Calculated band gaps for crystals of space group R-3m

We use FLEUR with LDA (VWN) to calculate the band gaps of 9 crystals of space group R-3m. The table shows the results. Before these calculations, we relax the crystal structures with r2SCAN+rVV10. We obtain the mean atomic mass from the formula, not from the calculations.

```
crystal   band gap (eV)  mean atomic mass (u)
PbBi2Te4          0.508                   162
In2GeTe4          0.000                   116
AlSiTe            0.852                    61
Tl2O              0.473                   142
SnSb2Te4          0.186                   125
PbSb2Te4          0.253                   137
Sn3Te4            0.000                   124
GeBi2Te4          0.597                   143
NiCl2             0.576                    43
```

In this table, the mean atomic mass and the band gap show no clear relation.